The following table summarizes calculated effective hole mass, effective electron mass and mean nearest-neighbour distance for 10 crystals of four elements. The calculations employed r2SCAN as implemented in VASP. Values of the mean atomic mass follow from the formula of each crystal and are not calculation results. The present calculations do not address whether each of these crystals can be prepared, and certain of them are purely hypothetical.

```
crystal	hole mass (mₑ)	mean atomic mass (u)	electron mass (mₑ)	mean nearest-neighbour distance (Å)
AlB3P2N2 (Imm2)	0.932	19	0.63	1.703
AlGaInN3 (P6_3mc)	0.530	42	0.17	1.944
YAlGaN3 (Imm2)	0.477	38	0.22	2.084
Sc3Al2GaN6 (Pmm2)	0.453	29	0.39	2.101
Sc4GaIn2N7 (I4mm)	0.761	41	0.30	2.191
BeAg2SnSe4 (I-4)	0.342	82	0.12	2.388
AlIn3Ag4Se8 (C2)	0.267	90	0.09	2.550
Ca6SbAsN2 (Fm-3m)	0.229	47	0.25	2.603
CsRbGe2Br6 (Pm)	2.985	84	0.63	2.715
Mg3Zn2CdTe6 (Cm)	0.433	90	0.17	2.725
```

A higher mean atomic mass is, for the most part, accompanied by a larger mean nearest-neighbour distance. This tendency is not without exceptions. Although AlGaInN3 has the higher mean atomic mass (42 u against 29 u for Sc3Al2GaN6), its mean nearest-neighbour distance of 1.944 Å is smaller than that of Sc3Al2GaN6, 2.101 Å. The largest mean nearest-neighbour distance in the table, 2.725 Å, belongs to Mg3Zn2CdTe6, and the smallest, 1.703 Å, to AlB3P2N2.